Calculations with PBE in GPAW 26.7.0 gave the net spin moments per atom of the 15 crystals of space group P-3m1 listed here. The mean atomic mass required no calculation. It was determined from the formula of each crystal.

| crystal | mean atomic mass (u) | net moment per atom (μB) |
|---|---|---|
| ZnCu2SiO4 | 36 | 0.00 |
| HfZnCu2O4 | 54 | 0.00 |
| MnCo2RuSi2 | 55 | 0.83 |
| Mn3Al2Co6Sb | 58 | 1.17 |
| Hf2TiCrN4 | 64 | 0.30 |
| Mn3Zn2Co6Sb | 64 | 1.06 |
| Mn3Ga2Co6Sb | 65 | 1.18 |
| MnCo2RuGe2 | 70 | 0.84 |
| Mn3In2Co6Sb | 72 | 1.21 |
| Al6Co2RhIr3 | 80 | 0.02 |
| CoRh | 81 | 0.00 |
| MnCo2RuSn2 | 85 | 0.88 |
| TiMnSb2 | 87 | 0.92 |
| Ni2Ag3 | 88 | 0.05 |
| MnCo2RuPb2 | 115 | 0.93 |

The net spin moment per atom showed no clear dependence on mean atomic mass across the table. For MnCo2RuSi2 0.83 μB, MnCo2RuGe2 0.84 μB, MnCo2RuSn2 0.88 μB, MnCo2RuPb2 0.93 μB, in which one element moved down its group, the net spin moment per atom went up at every step.